This page collects calculated formation energy and lattice parameter a for 13 crystals with the Heusler structure that contain palladium. The calculations used LDA as implemented in VASP.

| crystal | formation energy (eV/atom) | a (Å) |
|---|---|---|
| AuPd2Bi | -0.197 | 6.52 |
| Au2PdSn | -0.157 | 6.49 |
| ScPd2Sn | -0.927 | 6.44 |
| LiIn2Pd | -0.525 | 6.44 |
| ScHgPd2 | -0.713 | 6.42 |
| InAuPd2 | -0.420 | 6.34 |
| TiPd2Sn | -0.646 | 6.33 |
| CuPd2Sn | -0.411 | 6.18 |
| Al2AuPd | -0.632 | 6.16 |
| LiAuPd2 | -0.262 | 6.13 |
| LiGa2Pd | -0.574 | 6.02 |
| LiAl2Pd | -0.693 | 6.00 |
| Li2AgPd | -0.330 | 5.92 |

The highest formation energy in the table belongs to Au2PdSn (-0.157 eV/atom), the lowest to ScPd2Sn (-0.927 eV/atom). In this set, the lattice parameter a does not follow the formation energy in any clear way. Down the group, the formation energy grows steadily (LiAl2Pd -0.693 eV/atom, LiGa2Pd -0.574 eV/atom, LiIn2Pd -0.525 eV/atom).